Calculated work function, density of states near the Fermi level and mean nearest-neighbour distance for films that contain lanthanum

The following values of work function, density of states near the Fermi level and mean nearest-neighbour distance were obtained by calculation for 7 films that contain lanthanum. All calculations used LDA as implemented in Quantum ESPRESSO 7.5.

```
crystal	crystal structure	film	work function (eV)	DOS within 0.2 eV of the Fermi level (states/eV per atom)	mean nearest-neighbour distance (Å)
LaY2(0001)	–	9 Å, Y at the surface	3.443	2.3	3.444
LaY(0001)	–	12 Å, Y at the surface	3.545	1.8	3.382
NaLa2Tl3(110)	–	8 Å, La at the surface	3.473	0.7	3.240
LaSe(110)	rock salt	10.6 Å	2.722	0.7	2.934
Ba3La2Si10(11-20)	–	10 Å, La at the surface	4.084	0.5	2.684
LaSi(001)	Pnma	5.9 Å	3.130	0.8	2.679
LaAlGe(110)	I4_1md	6.0 Å	3.688	0.4	2.640
```

As a tendency, the crystals whose density of states near the Fermi level is higher also show a larger mean nearest-neighbour distance. Against the tendency, LaSi(001) shows a higher density of states near the Fermi level than NaLa2Tl3(110) (0.8 states/eV per atom against 0.7 states/eV per atom) together with a smaller mean nearest-neighbour distance (2.679 Å against 3.240 Å). Of all entries, LaY2(0001) has the highest density of states near the Fermi level (2.3 states/eV per atom) and LaAlGe(110) the lowest (0.4 states/eV per atom).